**Density, shear modulus and mean nearest-neighbour distance of crystals of space group Imma**

This table gives calculated values of density, shear modulus and mean nearest-neighbour distance for 8 crystals of space group Imma. The calculations were done with EAM in LAMMPS 22 Jul 2025. Unlike the other columns, the mean atomic mass is simply worked out from the formula of each crystal.

| crystal | density (g/cm³) | shear modulus (GPa) | mean atomic mass (u) | mean nearest-neighbour distance (Å) |
|---|---|---|---|---|
| TiAlCu | 5.037 | 29.9 | 46.13 | 2.66 |
| AlCuAg | 6.802 | 27.2 | 66.13 | 2.67 |
| ZrAlAg | 6.724 | 34.9 | 75.36 | 2.82 |
| NiPd | 10.409 | 49.4 | 82.56 | 2.63 |
| FeNi2Pt | 13.140 | 59.7 | 92.08 | 2.54 |
| TaCoCu | 12.759 | 66.1 | 101.14 | 2.54 |
| ZrTaW | 12.906 | 79.5 | 152.00 | 2.89 |
| TaW | 17.991 | 105.2 | 182.39 | 2.76 |

The highest shear modulus in this table is that of TaW, 105.2 GPa, while the lowest is that of AlCuAg, 27.2 GPa. Broadly speaking, where the shear modulus is higher, the mean atomic mass is higher as well.

Not every pair follows this. The mean atomic mass of TiAlCu (46.13 u) is lower than that of AlCuAg (66.13 u), even though TiAlCu has a higher shear modulus, 29.9 GPa against 27.2 GPa. Averaged over the 3 crystals that contain tantalum, the shear modulus is 83.6 GPa, compared with 40.2 GPa for the remaining crystals.